Calculated values of the distance to the site's neighbours and change in volume per atom are reported for 11 point defects in crystals that contain niobium. UPET 0.3.1 was used throughout, with PET-OMAD-S as the method.

| crystal | crystal structure | defect | mean distance to neighbours (Å) | change in volume (%) |
|---|---|---|---|---|
| NbAu2 | P6/mmm | Mo-doped, cell of 27 atoms | 2.939 | -0.340 |
| TaNbSi2 | Pmm2 | 25% Ga | 2.858 | 0.992 |
| K2NbSbO6 | Pmm2 | Ba-doped, cell of 40 atoms | 2.812 | 1.847 |
| Ta2NbAl9 | Fmmm | W-doped, cell of 36 atoms | 2.797 | -0.692 |
| Nb2PC | P6_3/mmc | As-doped, cell of 32 atoms | 2.619 | 0.698 |
| NbC | rock salt | 12.5% Cl | 2.463 | 6.033 |
| TaNbCN | Pmm2 | Ge-doped, cell of 32 atoms | 2.408 | 3.677 |
| Sr2TiNbO6 | P4/mmm | 8.33% As | 2.351 | 8.131 |
| NbN | WC type | As-doped, cell of 36 atoms | 2.347 | 0.521 |
| HfNbCN | R3m | B-doped, +1.5% biaxial strain in the (0001) plane, cell of 28 atoms | 2.259 | 0.409 |
| Ta2NbN3 | P-6 | 16.7% Zr | 2.101 | 1.046 |

The largest distance to the site's neighbours in the table is found for Mo-doped NbAu2 (2.939 Å), and the smallest for Ta2NbN3 with 16.7% Zr (2.101 Å). No consistent trend linking the distance to the site's neighbours to the change in volume per atom can be identified from the values listed.